Calculated band gaps of crystals that contain hydrogen

The data set covers 12 crystals that contain hydrogen. Their band gaps are computed values, from PBE0@PBE calculations run in GPAW. The calculations use structures previously relaxed with a different method, PBEsol. Mean atomic masses are included for reference and are derived from the formulae, not from the calculations.

| crystal | structure | band gap (eV) | mean atomic mass (u) |
|---|---|---|---|
| YHSe | P-6m2 | 2.90 | 56.3 |
| LiAgB2H8 | P3m1 | 5.77 | 12.0 |
| KH | rock salt | 5.23 | 20.1 |
| SrAlSiH | P3m1 | 1.61 | 35.9 |
| NaHSe | Pbcm | 4.02 | 34.3 |
| Rb4HCl3 | P4/mmm | 5.01 | 56.2 |
| CaLiSiHO4 | P2_1 | 7.54 | 17.5 |
| CsH | rock salt | 3.85 | 67.0 |
| LiH2N | I-4 | 5.58 | 5.7 |
| Li2H6SeSO10 | P1 | 6.97 | 14.5 |
| NaHO | P2_1/m | 5.57 | 13.3 |
| Ba3ReH7 | P6_3/mmc | 1.96 | 55.0 |

There is a broad tendency for a larger band gap to go with a lower mean atomic mass. One counter-example is CaLiSiHO4, whose band gap of 7.54 eV is larger than the 5.58 eV of LiH2N. Even so, its mean atomic mass is higher, at 17.5 u compared with 5.7 u. Splitting the table, the 3 crystals that contain oxygen average 6.69 eV in band gap, and the remainder 3.99 eV.